**Calculated work function and net spin moment per atom for a set of films with (100) faces**

The following table summarizes calculated work function and net spin moment per atom for 8 films with (100) faces. The calculations employed r2SCAN as implemented in the unnamed code.

| crystal | crystal structure | film | work function (eV) | net moment per atom (μB) |
|---|---|---|---|---|
| NiAsO4(100) | I4_1md | 9.3 Å | 7.503 | 0.17 |
| VO2(100) | Pnma | 13.9 Å | 5.942 | 0.33 |
| Mg4NiO5(100) | C2/m | 17.1 Å | 4.216 | 0.20 |
| CaVO3(100) | Pnma | 10.6 Å | 4.073 | 0.20 |
| VNi4Si2Ge(100) | – | 9 Å, V at the surface | 4.065 | 0.29 |
| Sr2Fe2Se2OF2(100) | I4/mmm | 6.0 Å | 4.014 | 0.89 |
| Sr2CoCu2S2O2(100) | I4/mmm | 5.7 Å | 3.776 | 0.32 |
| FeCo(100) | – | 8 Å, Fe at the surface | 3.772 | 2.43 |

Of all entries, FeCo(100) shows the largest net spin moment per atom, 2.43 μB, whereas the net spin moment per atom of NiAsO4(100), 0.17 μB, is the smallest. A larger net spin moment per atom is, for the most part, accompanied by a smaller work function. One departure from the trend concerns VO2(100) and CaVO3(100): the net spin moment per atom of VO2(100) is larger (0.33 μB versus 0.20 μB), yet its work function (5.942 eV) is larger than that of CaVO3(100) (4.073 eV).